Calculated shear modulus and elastic constant C44 (method MACE-MPA-0, code MACE 0.3.16) are tabulated for 8 crystals with the spinel structure that contain oxygen. The mean atomic mass is not a result of the calculations. It follows from the formula.

```
crystal,mean atomic mass (u),shear modulus (GPa),C44 (GPa)
Al2CuO4,25.9,70,94.37
MgCr2O4,27.5,60,75.40
Mg2ZrO4,29.1,53,65.64
Ti2CoO4,31.2,47,46.91
TiNi2O4,32.7,73,74.86
In2CdO4,58.0,44,59.42
Cd2SnO4,58.2,34,37.37
MgIr2O4,67.5,5,2.82
```

- Al2CuO4 marks the upper end of the elastic constant C44 range with 94.37 GPa, and MgIr2O4 the lower end with 2.82 GPa.
- A higher elastic constant C44 mostly goes with a higher shear modulus.
- Compare Al2CuO4 and TiNi2O4: elastic constant C44 94.37 GPa and 74.86 GPa, shear modulus 70 GPa and 73 GPa. Despite the higher elastic constant C44, Al2CuO4 has the lower shear modulus.